The volume per atom, maximum zone-centre phonon frequency without LO shift and minimum optical phonon frequency of crystals of space group P4/mmm

The table lists the volume per atom, maximum zone-centre phonon frequency without LO shift and minimum optical phonon frequency of 16 crystals of space group P4/mmm, calculated with PET-MAD-S 1.6 in UPET 0.3.1. The mean atomic mass in the table is fixed by the formula of each crystal, so no calculation is needed for it.

| crystal | volume per atom (Å³) | max. phonon at Γ, no LO shift (cm⁻¹) | min. optical phonon at Γ (cm⁻¹) | mean atomic mass (u) |
|---|---|---|---|---|
| AgIr2W | 15.4 | 191 | 93.5 | 169.04 |
| InPt6P | 15.4 | 184 | -211.6 | 164.53 |
| Cs5ICl4 | 44.1 | 154 | -32.1 | 93.33 |
| HfNbCN | 11.5 | 596 | 135.4 | 74.35 |
| K2IBr | 35.7 | 140 | 41.0 | 71.25 |
| Sr6GeSN2 | 26.4 | 456 | -67.2 | 65.84 |
| Al5AgWMo | 15.3 | 362 | 87.2 | 65.32 |
| Cs3Na2Cl5 | 29.7 | 193 | -75.6 | 62.20 |
| NbRuN2 | 10.3 | 420 | -218.3 | 55.50 |
| W3MoO12 | 13.7 | 964 | -335.1 | 52.47 |
| NaAgCl2 | 21.8 | 196 | 54.7 | 50.44 |
| ScP2S4Br | 23.7 | 332 | -195.0 | 39.38 |
| ZrSiN2 | 11.3 | 563 | -448.7 | 36.83 |
| GaInB2N4 | 9.2 | 860 | -705.1 | 32.77 |
| Sc2BN3 | 10.4 | 857 | -687.5 | 23.79 |
| Mg3BN3 | 10.7 | 1752 | 158.6 | 17.96 |

With 1752 cm⁻¹, the maximum zone-centre phonon frequency without LO shift of Mg3BN3 is the highest in the table. The maximum zone-centre phonon frequency without LO shift of K2IBr, 140 cm⁻¹, is the lowest. Crystals with a larger volume per atom tend to have a lower maximum zone-centre phonon frequency without LO shift, though not without exception. Compare W3MoO12 with NbRuN2: the volume per atom is larger for W3MoO12 (13.7 Å³) than for NbRuN2 (10.3 Å³), while the maximum zone-centre phonon frequency without LO shift of W3MoO12 (964 cm⁻¹) is higher than that of NbRuN2 (420 cm⁻¹). This is an exception to the tendency.

Negative entries in the phonon table are the way imaginary frequencies are written. Where one appears, the structure is not stable as given.